The table lists the Poisson's ratio, bulk modulus and basal-plane product of resistivity and mean free path of 17 crystals of space group P4/mmm, calculated with PBEsol in the unnamed code.

<table>
<tr><th>crystal</th><th>Poisson's ratio</th><th>bulk modulus (GPa)</th><th>basal-plane product of resistivity and mean free path (×10⁻¹⁶ Ω m²)</th></tr>
<tr><td>Al2CuRu3</td><td>0.2958</td><td>226.92</td><td>5.27</td></tr>
<tr><td>Zn2CuAg</td><td>0.3751</td><td>125.12</td><td>7.69</td></tr>
<tr><td>NbGaCo2</td><td>0.3158</td><td>216.08</td><td>7.79</td></tr>
<tr><td>TaW2Mo3</td><td>0.2967</td><td>284.09</td><td>7.87</td></tr>
<tr><td>ZrHfCO</td><td>0.2669</td><td>242.34</td><td>8.72</td></tr>
<tr><td>NbAl2Ir</td><td>0.3269</td><td>192.02</td><td>9.05</td></tr>
<tr><td>TiTaCu2</td><td>0.4011</td><td>175.46</td><td>9.86</td></tr>
<tr><td>CoNiSn2</td><td>0.4235</td><td>137.43</td><td>10.10</td></tr>
<tr><td>In4NiAg</td><td>0.3351</td><td>75.48</td><td>10.20</td></tr>
<tr><td>La2CdCu</td><td>0.3557</td><td>53.74</td><td>11.42</td></tr>
<tr><td>TaNbSi4</td><td>0.2049</td><td>188.04</td><td>11.93</td></tr>
<tr><td>TiTa3Ru2</td><td>0.3712</td><td>229.01</td><td>12.21</td></tr>
<tr><td>CaCuO2</td><td>0.2751</td><td>134.94</td><td>12.27</td></tr>
<tr><td>Pd4SiGe</td><td>0.3709</td><td>169.40</td><td>16.05</td></tr>
<tr><td>TiAlMo2</td><td>0.3026</td><td>169.08</td><td>18.07</td></tr>
<tr><td>TaCuIr2</td><td>0.3055</td><td>292.32</td><td>24.53</td></tr>
<tr><td>NbNi2Rh</td><td>0.2899</td><td>248.27</td><td>31.70</td></tr>
</table>

Between basal-plane product of resistivity and mean free path and Poisson's ratio, the values in the table reveal no clear connection. Of the crystals in the table, NbNi2Rh has the largest basal-plane product of resistivity and mean free path, 31.70 ×10⁻¹⁶ Ω m², and Al2CuRu3 the smallest basal-plane product of resistivity and mean free path, 5.27 ×10⁻¹⁶ Ω m². For CoNiSn2 and In4NiAg, the basal-plane product of resistivity and mean free path is almost the same (10.10 ×10⁻¹⁶ Ω m² and 10.20 ×10⁻¹⁶ Ω m²), while the Poisson's ratio is 0.4235 for the first and 0.3351 for the second.